The table lists the density of states near the Fermi level and substitution energy of 13 boron-doped crystals. All values were calculated with PBE in GPAW 26.7.0.

```
crystal   crystal structure                                                             defect  DOS within 0.4 eV of the Fermi level (states/eV per atom)  substitution energy (eV)
Zr2CN                 P-3m1                                          B-doped, cell of 36 atoms                                                      0.239                       1.1
Al                 P6_3/mmc                                          B-doped, cell of 36 atoms                                                      0.400                       2.0
Ta2Si          antifluorite                                          B-doped, cell of 24 atoms                                                      0.622                       0.0
SiGe2Sn                 R3m                                          B-doped, cell of 28 atoms                                                      0.123                       1.1
WC                  WC type  B-doped, −3% biaxial strain in the (0001) plane, cell of 36 atoms                                                      0.189                       0.9
BeGeAs2                 R3m                                          B-doped, cell of 28 atoms                                                      0.118                       1.2
WMo3N4                P-3m1                                          B-doped, cell of 32 atoms                                                      0.386                      −0.1
TiAlC2                 R-3m                                          B-doped, cell of 28 atoms                                                      0.390                       0.7
Ge                     Ia-3                                          B-doped, cell of 32 atoms                                                      0.193                       1.0
SiC                      Cm                                          B-doped, cell of 30 atoms                                                      0.076                      −1.9
Ca2Si3C                 R32                                          B-doped, cell of 24 atoms                                                      0.256                      −1.2
Si5Ge3C2                R3m                                          B-doped, cell of 30 atoms                                                      0.190                       1.2
TiTaAl8                P2/m                                          B-doped, cell of 40 atoms                                                      0.530                       1.5
```

There is no clear link between the density of states near the Fermi level and the substitution energy in these data. B-doped Ta2Si has the highest density of states near the Fermi level in the table, 0.622 states/eV per atom. B-doped SiC has the lowest density of states near the Fermi level, 0.076 states/eV per atom.

Each defect is neutral. Its energy assumes atoms are exchanged with the pure elements.